We calculated the layer spacing and mean nearest-neighbour distance of 9 sheets that contain antimony with LDA, using GPAW. The values are collected below.

| crystal | form | layer spacing (Å) | mean nearest-neighbour distance (Å) |
|---|---|---|---|
| BiSbTe2S | 2 layers | 9.55 | 2.8958 |
| NbSbC2 | turned 180°, Sb over C | 7.37 | 2.0673 |
| GaSb | turned 180°, Sb over Ga | 8.99 | 2.7400 |
| GeSb2Se4 | turned 180°, Se over a deeper Se | 12.84 | 2.7392 |
| Ge2Sb2S5 | 2 layers | 15.10 | 2.6370 |
| ScGe2SbSe5 | turned 180°, Se over a deeper Se | 15.72 | 2.7028 |
| BiSbTe3 | 2 layers | 9.94 | 3.0208 |
| Sb2TeSe2 | turned 180°, Se over Se | 9.62 | 2.8731 |
| SiPbSbAs | 2 layers | 8.99 | 2.4896 |

Knowing the layer spacing of a crystal in this table says little about its mean nearest-neighbour distance.